Computed volume per atom and band gap of crystals of space group P2_1/m that contain oxygen

The table lists 11 crystals of space group P2_1/m that contain oxygen with their volume per atom and band gap, calculated with PBEsol in Quantum ESPRESSO 7.5.

| crystal | volume per atom (Å³) | band gap (eV) |
|---|---|---|
| Ag2CO3 | 12.33 | 0.462 |
| CsKPbO3 | 20.29 | 1.400 |
| BaTeO3 | 18.29 | 2.459 |
| NaHO | 10.47 | 2.967 |
| BaPbS2O6 | 15.37 | 3.584 |
| K2HBrO | 22.13 | 3.633 |
| BaSeO3 | 17.06 | 3.789 |
| ZrSiO4 | 10.73 | 4.185 |
| KBrO3 | 18.35 | 4.240 |
| BaSO3 | 16.00 | 4.267 |
| La2Si2O7 | 14.65 | 4.947 |

The largest band gap belongs to La2Si2O7, at 4.947 eV. The smallest belongs to Ag2CO3, at 0.462 eV. Sorting the crystals by volume per atom gives no clear pattern in their band gap. Along BaSO3 4.267 eV, BaSeO3 3.789 eV, BaTeO3 2.459 eV, where one element is replaced by the next in its group, the band gap drops step by step. Not all of these crystals have been made, and calculations like these cannot show whether they can be.